The following table gives density of states near the Fermi level and lattice parameter a for 13 crystals with the zinc-blende structure. Each value is a calculated one. The method is PBEsol, and the program is SIESTA 5.4.2.

```
crystal  DOS within 0.2 eV of the Fermi level (states/eV per atom)   a (Å)
AsTe                                                         0.727  6.6100
InS                                                          0.575  6.2612
PdTe                                                         0.823  5.9930
AgSe                                                         0.911  5.9227
TaGe                                                         0.820  5.7776
ZrS                                                          1.056  5.6865
NiSb                                                         0.842  5.6593
CrP                                                          0.535  5.2335
CoGe                                                         0.662  5.2053
CuS                                                          0.795  5.1577
CoSi                                                         0.495  5.0315
CuF                                                          1.251  4.7784
NbN                                                          0.660  4.7330
```

Of all crystals here, AsTe has the largest lattice parameter a, with 6.6100 Å. At the other end is NbN, with 4.7330 Å. In this set, the density of states near the Fermi level does not follow the lattice parameter a in any clear way. Compare CuF and NbN. Their lattice parameter a is almost equal, at 4.7784 Å and 4.7330 Å. Their density of states near the Fermi level differs, at 1.251 states/eV per atom and 0.660 states/eV per atom.